Crystals of space group Pm-3m that contain hydrogen compared by refractive index and lattice parameter a

Below are refractive index and lattice parameter a of 6 crystals of space group Pm-3m that contain hydrogen. None of the values is measured. They were computed in Quantum ESPRESSO 7.5 with PBE.

```
crystal  long-wavelength refractive index   a (Å)
K4H3Br                               1.63  6.1610
Rb3NaH4                              1.72  5.8201
Na4H3I                               1.80  5.6946
Na4HCl3                              1.61  5.5935
Na4H3Cl                              1.71  5.2248
Li4HCl3                              1.76  5.0004
```

No crystal here exceeds K4H3Br in lattice parameter a, at 6.1610 Å. None falls below Li4HCl3, at 5.0004 Å. The refractive index and the lattice parameter a show no clear relation in this table. Mean lattice parameter a: 5.2729 Å for the 3 crystals that contain chlorine, 5.8919 Å for all others.